Overview of band gap and formation energy for crystals of space group P-1 that contain oxygen

For 11 crystals of space group P-1 that contain oxygen, the table lists band gap and formation energy. These are calculated values, obtained with PBEsol in GPAW 26.7.0.

| crystal | band gap (eV) | formation energy (eV/atom) |
|---|---|---|
| Ca2MgP2H4O10 | 5.6 | −2.319 |
| ZnH2SO5 | 4.5 | −1.389 |
| Ca2MgAs2H4O10 | 4.0 | −1.907 |
| ZnCd3Se4O12 | 3.2 | −1.036 |
| Ca2MgSb2H4O10 | 2.7 | −1.841 |
| Ca2MgBi2H4O10 | 1.5 | −1.606 |
| Sb4S5O5 | 0.0 | −0.429 |
| Nb4S5O5 | 0.0 | −1.529 |
| TiTa2NbO8 | 0.0 | −2.767 |
| Ta4S5O5 | 0.0 | −1.568 |
| TaNb2WO8 | 0.0 | −2.448 |

The band gap does not follow the formation energy in any clear way in this set. Split the table into the 5 crystals that contain hydrogen and the rest, and the mean band gap is 3.7 eV in the first group and 0.5 eV in the second.

Whether all of these crystals can be made is not something calculations like these can settle. Some of them exist only on paper.